**Outward shift of the neighbours, defect formation energy and maximum shift of a host atom across silicon vacancies in crystals that contain silicon**

We look at 10 silicon vacancies in crystals that contain silicon. Their outward shift of the neighbours, defect formation energy and maximum shift of a host atom were calculated with PBEsol. The code was VASP.

```
crystal      crystal structure                                                      defect  mean outward shift of neighbours (Å)  defect formation energy (eV)  max. shift of a host atom (Å)
Si                        C2/m                  Si vacancy (site 4 of 4), cell of 31 atoms                                 -0.53                         2.554                           2.00
Si3GeO8                    P-4                  Si vacancy (site 1 of 2), cell of 23 atoms                                 -0.19                        15.607                           0.55
Si7Sn                     Cmm2                  Si vacancy (site 3 of 5), cell of 23 atoms                                 -0.18                         3.455                           0.23
Ni3PdRu4Si4                 Pm  Si vacancy (next to 6 Ni, 1 Pd and 2 Ru), cell of 23 atoms                                 -0.03                         3.611                           0.16
ZrTiSi4                   P2/c  Si vacancy (next to 5 Si, 1 Ti and 4 Zr), cell of 35 atoms                                  0.00                         2.594                           0.15
Ca3SiO                    Imma                                Si vacancy, cell of 29 atoms                                  0.06                         3.308                           0.26
Si2GeC3                     Cm                  Si vacancy (site 3 of 4), cell of 35 atoms                                  0.07                         1.675                           0.23
BaSi6N8O                  Imm2          Si vacancy (next to 3 N and 1 O), cell of 31 atoms                                  0.09                        11.775                           0.24
MoSi3C4                   P3m1                  Si vacancy (site 1 of 3), cell of 31 atoms                                  0.20                         5.276                           0.24
TiSiC2                  P6_3mc                                Si vacancy, cell of 31 atoms                                  0.62                         5.111                           1.86
```

The defect formation energy ranges from 1.675 eV for the Si vacancy in Si2GeC3 to 15.607 eV for the Si vacancy in Si3GeO8. Outward shift of the neighbours does not tell us much about defect formation energy here. There is no clear pattern. Consider the 3 crystals that contain oxygen. On average their defect formation energy is 10.230 eV. The remaining crystals average 3.468 eV. Two conventions apply. The defects are neutral, and atoms are exchanged with the pure elements.